**Minimum direct gaps of crystals of space group P-3m1**

Calculations with HSEsol in the unnamed plane-wave code give the minimum direct gaps shown here. The set holds 10 crystals of space group P-3m1. Each crystal structure was first relaxed with PBEsol, then used in these calculations. The formula fixes the mean atomic mass. It is not an output of the calculations.

| crystal | minimum direct gap (eV) | mean atomic mass (u) |
|---|---|---|
| LiCuB2C2 | 1.831 | 19.35 |
| Sc2AlN3 | 2.971 | 26.49 |
| Al2InN3 | 4.217 | 35.13 |
| Sc2InN3 | 3.313 | 41.13 |
| AlInCu2O4 | 3.280 | 41.61 |
| Ga2InN3 | 2.525 | 49.38 |
| Li2AuCl3 | 3.267 | 52.87 |
| Y2InN3 | 2.993 | 55.78 |
| Ba3SrTa2O9 | 5.056 | 67.03 |
| In2AuCl3 | 1.847 | 88.83 |

At the top of the range is Ba3SrTa2O9, with the largest minimum direct gap: 5.056 eV. At the bottom is LiCuB2C2, with 1.831 eV. Knowing the minimum direct gap of a crystal here does not help predict its mean atomic mass. By minimum direct gap, Sc2AlN3 and Y2InN3 are almost equal (2.971 eV and 2.993 eV). By mean atomic mass, they are not: 26.49 u against 55.78 u.